**Computed volume per atom, elastic constant C12, elastic constant C13 and elastic constant C33 for a set of crystals that contain molybdenum**

For 14 crystals that contain molybdenum, the volume per atom, elastic constant C12, elastic constant C13 and elastic constant C33 were calculated with SevenNet-0 in SevenNet. The values are given below.

```
crystal	volume per atom (Å³)	C12 (GPa)	C13 (GPa)	C33 (GPa)
TiVMoN3 (P3m1)	9.6	325.65	298.16	403
WMo3N4 (P-6m2)	10.2	314.09	227.92	758
TiMoB2 (I4_1md)	10.4	195.75	194.02	410
TaWMoN3 (R3)	10.7	250.38	215.63	600
NbMoN2 (P-6m2)	10.8	257.39	235.33	593
Ti2Mo2SiC3 (P6_3/mmc)	11.8	192.75	191.15	325
TiMo2Si2C5 (R3m)	11.8	162.95	201.18	320
TaMo3CN3 (P3m1)	12.4	205.01	228.69	438
TiMoC (I-4m2)	12.8	102.23	107.99	280
CoNiMoSi6 (P3m1)	13.9	155.39	154.25	276
V3Mo2 (R-3m)	14.4	223.50	204.03	279
MoSnPbO6 (P312)	15.1	94.94	51.29	71
Ti2MoGe2 (P4/mbm)	15.9	160.27	115.33	161
NbMo2 (I4/mmm)	16.7	217.55	193.36	249
```

As a rule, the elastic constant C33 falls as the volume per atom rises in this table. An exception is TaWMoN3: its volume per atom is larger than that of TiVMoN3 (10.7 Å³ against 9.6 Å³), yet its elastic constant C33 is higher (600 GPa against 403 GPa).

Similar volume per atom, different elastic constant C33: WMo3N4 has 10.2 Å³ and 758 GPa, TiMoB2 has 10.4 Å³ and 410 GPa. Split by whether they contain nitrogen, the crystals give mean volumes per atom of 10.7 Å³ (5 crystals) and 13.6 Å³ (the rest).